For 8 crystals of space group Cmc2_1 that contain nitrogen, the volume per atom and band gap listed in the table are results of calculations carried out with Quantum ESPRESSO at the PBEsol level.

| crystal | volume per atom (Å³) | band gap (eV) |
|---|---|---|
| NaSi2N3 | 10.64 | 4.230 |
| Hf2N2O | 19.98 | 3.307 |
| LiGe2N3 | 11.09 | 2.909 |
| Ta2NbN5 | 12.67 | 0.932 |
| TaNb2N5 | 12.65 | 0.848 |
| Ti2SeN2 | 18.19 | 0.846 |
| Ga3As2N | 18.05 | 0.668 |
| WMo2N3 | 9.82 | 0.000 |

Within this table, the band gap and the volume per atom show no clear relation to each other. With almost matching band gaps of 0.848 eV and 0.846 eV, TaNb2N5 and Ti2SeN2 nonetheless differ distinctly in volume per atom (12.65 Å³ versus 18.19 Å³).